Computed band gap and formation energy of crystals of space group Amm2 that contain arsenic

We compute the band gap and formation energy of 9 crystals of space group Amm2 that contain arsenic with PBE, using Quantum ESPRESSO, and collect the results in the table.

```
crystal         band gap (eV)  formation energy (eV/atom)
Au2PbAsP                  0.0                      -0.068
Ga3InAsN3                 0.0                      -0.126
In3TlAs3P                 0.0                      -0.138
AlGa3Sb3As                0.0                      -0.202
Ga3InSbAs3                0.0                      -0.214
Ga3InAs4                  0.0                      -0.300
MgRu6As2P2                0.0                      -0.385
CsRb3Pd2Bi2As2            0.5                      -0.438
CsRbPdBiAs                0.5                      -0.441
```

Crystals with a larger band gap mostly have a lower formation energy. The formation energy ranges from -0.441 eV/atom for CsRbPdBiAs to -0.068 eV/atom for Au2PbAsP.

Measured band gaps are usually larger than those that PBE yields.